Calculated band gap and electron affinity of films that contain selenium

Below are the band gap and electron affinity of 8 films that contain selenium, each obtained from a PBEsol calculation in Quantum ESPRESSO 7.5.

| crystal | crystal structure | film | band gap (eV) | electron affinity (eV) |
|---|---|---|---|---|
| Zn5SeS4(010) | Cm | 5.7 Å | 2.22 | 3.702 |
| MgZnSe2(11-20) | R3m | 8.2 Å | 2.26 | 3.718 |
| NaCuSe(100) | P4/nmm | 6.0 Å | 0.33 | 3.152 |
| CdPb2SeS2(10-10) | P-3m1 | 14.2 Å | 0.78 | 4.067 |
| GeSe(11-20) | R3m | 11.7 Å | 0.59 | 4.249 |
| ZnCdSeS(11-20) | P3m1 | 8.1 Å | 1.93 | 4.051 |
| MgZn3CdSe5(100) | Imm2 | 4.1 Å | 2.17 | 3.572 |
| ZnSe(110) | zinc blende | 4.0 Å | 2.43 | 3.361 |

In this set, the electron affinity is no guide to the band gap. Mean electron affinity: 3.940 eV for the 3 crystals that contain sulfur, 3.610 eV for the rest. For GeSe(11-20) the electron affinity is 4.249 eV, the largest electron affinity listed. For NaCuSe(100) it is 3.152 eV, the smallest electron affinity listed.